# Table of density, formation energy and volume per atom for crystals that contain antimony

For 12 crystals that contain antimony, we report the density, formation energy and volume per atom as obtained from calculations with PET-OMAD-S, run in UPET. The mean atomic mass is included for reference and comes from the formula, not from the calculations.

| crystal | density (g/cm³) | formation energy (eV/atom) | mean atomic mass (u) | volume per atom (Å³) |
|---|---|---|---|---|
| Ag3SbS3 (R3c) | 6.0 | -0.13 | 77.36 | 21.28 |
| Al2Ga2SbP3 (P3m1) | 3.8 | -0.32 | 51.01 | 22.19 |
| Ba2SbPS6 (Fm-3m) | 4.5 | -0.93 | 61.98 | 22.80 |
| K2Be2SbAs (P-6m2) | 3.3 | -0.28 | 48.82 | 24.60 |
| Al5GaSb2As4 (P3m1) | 4.2 | -0.28 | 62.32 | 24.87 |
| AlIn5Sb4N2 (Pm) | 6.0 | 0.10 | 93.01 | 25.79 |
| Ga7Sb4As3 (R3m) | 5.5 | -0.18 | 85.70 | 26.00 |
| AlGa3Sb3P (Cm) | 5.0 | -0.17 | 79.05 | 26.27 |
| Sn5Sb (Cm) | 7.3 | -0.02 | 119.22 | 27.07 |
| Al2Ga2Sb3As (Fmm2) | 4.8 | -0.17 | 79.20 | 27.20 |
| SbTe (NiAs type) | 7.1 | 0.07 | 124.68 | 29.15 |
| AlGa4InSb6 (Cm) | 5.4 | -0.11 | 95.94 | 29.59 |

The densities and mean atomic masses in the table broadly rise together, so that a crystal with a higher density usually also has a higher mean atomic mass. One departure from this trend is Ag3SbS3: its density of 6.0 g/cm³ is higher than that of AlGa4InSb6 (5.4 g/cm³), yet its mean atomic mass, 77.36 u, is lower than the 95.94 u of AlGa4InSb6. Even with heavier atoms, AlGa4InSb6 ends up less dense than Ag3SbS3, because its volume per atom of 29.59 Å³ exceeds the 21.28 Å³ of Ag3SbS3 by enough to compensate. Since density is simply mean atomic mass over volume per atom, nothing else is needed to explain this. Of all entries, Sn5Sb has the highest density, at 7.3 g/cm³, while K2Be2SbAs has the lowest density, at 3.3 g/cm³.